Listed below are the maximum shift of a host atom and defect formation energy of 10 arsenic interstitials in crystals that contain arsenic. All values were calculated with MACE-MPA-0 in MACE.

```
crystal	crystal structure	defect	max. shift of a host atom (Å)	defect formation energy (eV)
In6Sb2As3P	P3m1	As interstitial, cell of 37 atoms	0.7	0.27
Ca2AsH	P4/mmm	As interstitial, cell of 33 atoms	0.9	1.02
Al4AsP3	P-43m	As interstitial, cell of 33 atoms	1.2	3.27
Al7Sb3As4	R3m	As interstitial, cell of 43 atoms	1.2	2.27
AlGa4As5	Cm	As interstitial, cell of 31 atoms	1.2	2.79
AlInAsP	R3m	As interstitial, cell of 29 atoms	1.3	2.31
LaOs4As12	Im-3	As interstitial, cell of 35 atoms	1.3	2.97
AlInSbAs	R3m	As interstitial, cell of 29 atoms	1.3	1.96
Al2BiAs	P3m1	As interstitial, cell of 37 atoms	1.3	1.24
Al3Ga3Bi2As4	Cm	As interstitial, cell of 49 atoms	2.1	1.44
```

Among these crystals, the As interstitial in Al4AsP3 has the highest defect formation energy, at 3.27 eV, and the As interstitial in In6Sb2As3P the lowest defect formation energy, at 0.27 eV. Across the table, the maximum shift of a host atom gives no clear indication of the defect formation energy.

Defect energies are for neutral defects, with atoms exchanged with the pure elements.